A table of degree of spin polarisation near the Fermi level, density of states near the Fermi level and net spin moment per atom for crystals of two elements

We report the degree of spin polarisation near the Fermi level, density of states near the Fermi level and net spin moment per atom of 6 crystals of two elements, calculated at the PBE level with Quantum ESPRESSO 7.5. The geometries used here come from earlier relaxations with LDA.

\begin{tabular}{lrrr}
\hline
crystal & degree of spin polarisation (\%) & DOS within 0.2 eV of the Fermi level (states/eV per atom) & net moment per atom (μB) \\
\hline
MnSe (rock salt) & 28.8 & 0.6 & 2.08 \\
FeNi3 (Cu3Au type) & 57.9 & 0.7 & 1.16 \\
Fe2B (I4/mcm) & 4.1 & 0.9 & 1.03 \\
Co2B (I4/mcm) & 48.5 & 1.0 & 0.57 \\
CoAg (WC type) & 73.6 & 1.1 & 0.86 \\
MnTe (NiAs type) & 39.9 & 1.2 & 1.02 \\
\hline
\end{tabular}

At the two ends of the density of states near the Fermi level range sit MnTe, with 1.2 states/eV per atom, and MnSe, with 0.6 states/eV per atom. Crystals with a higher density of states near the Fermi level tend to have a smaller net spin moment per atom. MnTe and Co2B go against this trend: MnTe has the higher density of states near the Fermi level of the two (1.2 states/eV per atom against 1.0 states/eV per atom), yet its net spin moment per atom is larger (1.02 μB against 0.57 μB).